Crystals of space group P2_1 that contain nickel: lattice parameter a and lattice parameter b

In this table, 8 crystals of space group P2_1 that contain nickel appear with their lattice parameter a and lattice parameter b. None of the numbers were measured. All were calculated with r2SCAN in VASP.

```
crystal     a (Å)  b (Å)
Ni2Sb2PCl  6.0743   5.90
Ni4Si3Ge   5.2089   5.64
InNi2Sb    4.8878   5.11
NiPdSi2    4.4746   4.89
NiRuSi2    4.5626   4.61
Al2CoNi    4.5619   4.56
Ni2SiGe    4.5850   4.52
CoNiSi2    4.4105   4.42
```

Of all entries, Ni2Sb2PCl has the largest lattice parameter a (6.0743 Å) and CoNiSi2 the smallest (4.4105 Å). A larger lattice parameter b usually goes with a larger lattice parameter a in this table, with some exceptions. Not every pair follows this. NiPdSi2 has a larger lattice parameter b than Ni2SiGe, 4.89 Å against 4.52 Å, yet its lattice parameter a is smaller: 4.4746 Å against 4.5850 Å. The 5 crystals that contain silicon have a mean lattice parameter a of 4.6483 Å. For the others, the mean is 5.1747 Å.